Listed below are 13 crystals of space group P4/mmm with their formation energy and basal-plane phonon-limited resistivity at 300 K, as calculated with PBEsol in the unnamed code.

```
crystal   formation energy (eV/atom)  basal-plane phonon-limited resistivity at 300 K (μΩ cm)
HfTi3N4                       -1.885                                                    19.73
ZrHfCO                        -1.737                                                    21.57
Lu2Y2O                        -1.139                                                    51.69
Al3Ni2Pt                      -0.756                                                    10.74
TiMoSi4                       -0.557                                                    18.50
TaNbSi4                       -0.533                                                     9.96
AlNi5As                       -0.396                                                    13.88
ZrTaGe2                       -0.372                                                    54.20
NiAuSn4                       -0.171                                                    13.43
In4NiCu                       -0.096                                                     4.92
VMo7                          -0.059                                                     5.99
Al5Ag                         -0.023                                                     3.99
CuMo                           0.223                                                     7.87
```

No crystal in the table exceeded CuMo in formation energy, which came to 0.223 eV/atom, and none fell below HfTi3N4, at -1.885 eV/atom. The table showed a tendency for crystals of higher basal-plane phonon-limited resistivity at 300 K to have a lower formation energy. Compared with Al3Ni2Pt, ZrTaGe2 had a higher basal-plane phonon-limited resistivity at 300 K, 54.20 μΩ cm against 10.74 μΩ cm, but a higher formation energy, -0.372 eV/atom against -0.756 eV/atom, contrary to the tendency. Divided into the 3 crystals that contain molybdenum and the remaining ones, the table gave mean values of formation energy of -0.131 eV/atom and -0.711 eV/atom.